### Log entry, crystals that contain thallium: density and volume per atom

We ran MACE-MPA-0 calculations in MACE on 8 crystals that contain thallium and collected their density and volume per atom in the table below. No calculation is needed for the mean atomic mass: it follows from the chemical formula.

| crystal | structure | mean atomic mass (u) | density (g/cm³) | volume per atom (Å³) |
|---|---|---|---|---|
| AlTl | R-3m | 116 | 7.82 | 24.553 |
| TlCu2Se2 | I4/mmm | 98 | 7.47 | 21.750 |
| NbTlO4 | Cmmm | 60 | 7.20 | 13.889 |
| Tl2CdSnTe4 | I-42m | 144 | 6.78 | 35.221 |
| InTlS2 | R-3m | 96 | 6.42 | 24.802 |
| TlCl | rock salt | 120 | 5.69 | 34.983 |
| NaTlI2 | P4/mmm | 120 | 5.44 | 36.721 |
| NaLi2TlTe3 | P4/mmm | 89 | 4.42 | 33.486 |

Where the volume per atom is larger, the mean atomic mass is usually higher too. For NaLi2TlTe3 and AlTl the rule breaks down. The volume per atom is 33.486 Å³ for NaLi2TlTe3 and 24.553 Å³ for AlTl, while the mean atomic mass is 89 u for NaLi2TlTe3 and 116 u for AlTl, so the mean atomic mass of NaLi2TlTe3 is lower.